Minimum direct gap, effective hole mass and lattice parameter c for a set of crystals with the wurtzite structure

Using r2SCAN+D4 as implemented in VASP, the minimum direct gap, effective hole mass and lattice parameter c of 7 crystals with the wurtzite structure were calculated. The results are shown below.

| crystal | minimum direct gap (eV) | hole mass (mₑ) | c (Å) |
|---|---|---|---|
| AlP | 2.96 | 0.47 | 6.33 |
| GaN | 2.37 | 0.44 | 5.18 |
| AlAs | 2.33 | 0.33 | 6.57 |
| AlSb | 1.41 | 0.24 | 7.16 |
| GaSb | 0.43 | 0.08 | 7.10 |
| GaP | 1.76 | 0.28 | 6.31 |
| GaAs | 1.03 | 0.15 | 6.56 |

The minimum direct gap is largest for AlP and smallest for GaSb, with values of 2.96 eV and 0.43 eV. Sorting the crystals by effective hole mass gives exactly the same order as sorting them by minimum direct gap, with no exception. For AlP 2.96 eV, AlAs 2.33 eV, AlSb 1.41 eV, where a single element moves down its group, the minimum direct gap falls from each crystal to the next.